For 9 cadmium vacancies in crystals that contain selenium the maximum gap near the Fermi level and outward shift of the neighbours were computed with PBEsol, using GPAW, and the results are listed below.

| crystal | crystal structure | defect | max. gap near the Fermi level (eV) | mean outward shift of neighbours (Å) |
|---|---|---|---|---|
| CdSe2 | Pa-3 | Cd vacancy, cell of 23 atoms | 0.6 | −0.083 |
| Cd4Hg2SeS5 | P3m1 | Cd vacancy (site 4 of 4), cell of 35 atoms | 0.4 | −0.109 |
| Cd4TeSeS2 | R3m | Cd vacancy (next to 1 S and 3 Se), cell of 31 atoms | 0.5 | −0.201 |
| CdPbTeSe | R3m | Cd vacancy, cell of 27 atoms | 0.3 | 0.103 |
| Zn2Cd2TeSe3 | P3m1 | Cd vacancy (next to 4 Se), cell of 31 atoms | 0.8 | −0.235 |
| ZnCdTeSe | P3m1 | Cd vacancy, cell of 35 atoms | 0.9 | −0.234 |
| Cd2SeS | R3m | Cd vacancy (next to 1 S and 3 Se), cell of 27 atoms | 0.8 | −0.256 |
| Cd6SeS5 | P3m1 | Cd vacancy (site 6 of 6), cell of 35 atoms | 0.9 | −0.276 |
| Cd3Te2Se | Pm | Cd vacancy (site 6 of 6), cell of 23 atoms | 0.7 | −0.188 |

If you compare maximum gaps near the Fermi level and outward shifts of the neighbours, the crystals with the larger maximum gaps near the Fermi level mostly have the smaller outward shifts of the neighbours. The Cd vacancy in ZnCdTeSe goes against this. Its maximum gap near the Fermi level is larger than that of the Cd vacancy in Cd2SeS (0.9 eV against 0.8 eV), yet its outward shift of the neighbours is larger (−0.234 Å against −0.256 Å). The largest outward shift of the neighbours in the table belongs to the Cd vacancy in CdPbTeSe (0.103 Å), and the smallest to the Cd vacancy in Cd6SeS5 (−0.276 Å).